## Crystals that contain vanadium: c-axis phonon-limited resistivity at 300 K and formation energy

We calculated the c-axis phonon-limited resistivity at 300 K and formation energy of 15 crystals that contain vanadium. The method was r2SCAN, and the program was the unnamed code. The column for mean atomic mass needs no calculation. The formula of each crystal determines it.

```json
[
  {"crystal": "V2AlC", "structure": "P6_3/mmc", "c-axis phonon-limited resistivity at 300 K (μΩ cm)": 64, "formation energy (eV/atom)": -0.62, "mean atomic mass (u)": 35.22},
  {"crystal": "V6CN2", "structure": "P-31m", "c-axis phonon-limited resistivity at 300 K (μΩ cm)": 25, "formation energy (eV/atom)": -0.94, "mean atomic mass (u)": 38.41},
  {"crystal": "Ti2VSi2", "structure": "P4/mbm", "c-axis phonon-limited resistivity at 300 K (μΩ cm)": 24, "formation energy (eV/atom)": -0.75, "mean atomic mass (u)": 40.57},
  {"crystal": "ZrVB2", "structure": "P4/mmm", "c-axis phonon-limited resistivity at 300 K (μΩ cm)": 11, "formation energy (eV/atom)": -0.29, "mean atomic mass (u)": 40.95},
  {"crystal": "TiVSi", "structure": "P4/nmm", "c-axis phonon-limited resistivity at 300 K (μΩ cm)": 57, "formation energy (eV/atom)": -0.41, "mean atomic mass (u)": 42.30},
  {"crystal": "V2GaC", "structure": "P6_3/mmc", "c-axis phonon-limited resistivity at 300 K (μΩ cm)": 43, "formation energy (eV/atom)": -0.62, "mean atomic mass (u)": 45.90},
  {"crystal": "V2GeC", "structure": "P6_3/mmc", "c-axis phonon-limited resistivity at 300 K (μΩ cm)": 31, "formation energy (eV/atom)": -0.57, "mean atomic mass (u)": 46.63},
  {"crystal": "VMo2N3", "structure": "R32", "c-axis phonon-limited resistivity at 300 K (μΩ cm)": 13, "formation energy (eV/atom)": -0.75, "mean atomic mass (u)": 47.48},
  {"crystal": "Nb4VC2N3", "structure": "P-6m2", "c-axis phonon-limited resistivity at 300 K (μΩ cm)": 475, "formation energy (eV/atom)": -0.89, "mean atomic mass (u)": 48.86},
  {"crystal": "VMoC", "structure": "P3m1", "c-axis phonon-limited resistivity at 300 K (μΩ cm)": 10, "formation energy (eV/atom)": -0.39, "mean atomic mass (u)": 52.97},
  {"crystal": "V2In", "structure": "I4/mmm", "c-axis phonon-limited resistivity at 300 K (μΩ cm)": 78, "formation energy (eV/atom)": -0.02, "mean atomic mass (u)": 72.23},
  {"crystal": "V2Sn", "structure": "I4/mmm", "c-axis phonon-limited resistivity at 300 K (μΩ cm)": 30, "formation energy (eV/atom)": -0.09, "mean atomic mass (u)": 73.53},
  {"crystal": "Ta2V2CN", "structure": "P3m1", "c-axis phonon-limited resistivity at 300 K (μΩ cm)": 21, "formation energy (eV/atom)": -0.78, "mean atomic mass (u)": 81.63},
  {"crystal": "TaVN", "structure": "P4/nmm", "c-axis phonon-limited resistivity at 300 K (μΩ cm)": 57, "formation energy (eV/atom)": -1.00, "mean atomic mass (u)": 81.97},
  {"crystal": "VMo7", "structure": "P4/mmm", "c-axis phonon-limited resistivity at 300 K (μΩ cm)": 7, "formation energy (eV/atom)": -0.06, "mean atomic mass (u)": 90.32}
]
```

The c-axis phonon-limited resistivity at 300 K of Nb4VC2N3 is the highest in this set, at 475 μΩ cm. At the other end, VMo7 has a c-axis phonon-limited resistivity at 300 K of 7 μΩ cm. No clear trend links the formation energy to the c-axis phonon-limited resistivity at 300 K here.